**Volume per atom and band gap of crystals of space group R32 that contain oxygen**

Using LDA in VASP, we obtained the volume per atom and band gap of 6 crystals of space group R32 that contain oxygen. The table shows them.

```
crystal    volume per atom (Å³)  band gap (eV)
KNO3                     15.648           2.92
AlIn3O6                  11.342           1.93
BaZrAl2O6                10.563           3.07
SrZrAl2O6                 9.920           3.58
SrHfAl2O6                 9.866           3.80
SrTiAl2O6                 9.756           1.90
```

The band gap does not follow the volume per atom in any clear way here. The volume per atom is largest for KNO3, at 15.648 Å³, and smallest for SrTiAl2O6, at 9.756 Å³. Compare SrZrAl2O6 and SrTiAl2O6. Their volumes per atom, 9.920 Å³ and 9.756 Å³, are almost equal. Their band gaps, 3.58 eV and 1.90 eV, are clearly different.